Computed volume per atom, density and band gap for crystals that contain oxygen

We calculated the volume per atom, density and band gap of 6 crystals that contain oxygen. The calculations used BLYP and were run in SIESTA 5.4.2. The mean atomic mass comes from the formula, not from the calculations. The band gaps here come from BLYP. They are usually smaller than measured values.

<table>
<tr><th>crystal</th><th>structure</th><th>volume per atom (Å³)</th><th>density (g/cm³)</th><th>mean atomic mass (u)</th><th>band gap (eV)</th></tr>
<tr><td>Al3BiO6</td><td>R3</td><td>10.77</td><td>5.952</td><td>39</td><td>2.636</td></tr>
<tr><td>Nb2O5</td><td>Pmmn</td><td>14.75</td><td>4.274</td><td>38</td><td>2.044</td></tr>
<tr><td>HfTiPb2O6</td><td>P4/mmm</td><td>13.97</td><td>8.756</td><td>74</td><td>1.651</td></tr>
<tr><td>HgBiO2</td><td>P6_3/mmc</td><td>20.46</td><td>8.957</td><td>110</td><td>0.000</td></tr>
<tr><td>SrCaTiSnO6</td><td>Pmmm</td><td>13.35</td><td>4.853</td><td>39</td><td>2.142</td></tr>
<tr><td>MgTi2O5</td><td>Cmc2_1</td><td>12.06</td><td>3.442</td><td>25</td><td>2.749</td></tr>
</table>

Crystals with a larger volume per atom mostly have a smaller band gap. Compare Nb2O5 with HfTiPb2O6. The volume per atom is 14.75 Å³ for Nb2O5 and 13.97 Å³ for HfTiPb2O6. The band gap is 2.044 eV for Nb2O5 and 1.651 eV for HfTiPb2O6, so it is larger for the crystal with the larger volume per atom. MgTi2O5 has the largest band gap in the table, 2.749 eV. HgBiO2 has the smallest, 0.000 eV.